**Calculated density of states near the Fermi level and lattice parameter c of crystals of space group P2/m that contain sulfur**

The following table contains calculated values of the density of states near the Fermi level and lattice parameter c for 9 crystals of space group P2/m that contain sulfur. The calculations were carried out in VASP with rev-vdW-DF2. No statement on whether all of these crystals can be made follows from calculations of this kind, and some of them exist only on paper.

```
crystal    DOS within 0.2 eV of the Fermi level (states/eV per atom)  c (Å)
NbPtTe2S2                                                      0.548  6.885
TaPtTe2S2                                                      0.546  6.802
VPtTe2S2                                                       0.471  6.595
MoSnS4                                                         0.389  6.528
HfVTe2S2                                                       0.614  6.417
PtReS4                                                         0.549  6.334
VSbS4                                                          0.397  6.332
NbFeSe2S2                                                      0.482  6.017
NbPtS4                                                         0.597  5.984
```

The highest density of states near the Fermi level in the table is found for HfVTe2S2 (0.614 states/eV per atom), the lowest for MoSnS4 (0.389 states/eV per atom). No consistent connection is found between the density of states near the Fermi level and the lattice parameter c of the crystals listed. Along VPtTe2S2 0.471 states/eV per atom, NbPtTe2S2 0.548 states/eV per atom, TaPtTe2S2 0.546 states/eV per atom, where only one element moves down its group, the density of states near the Fermi level does not follow a single direction.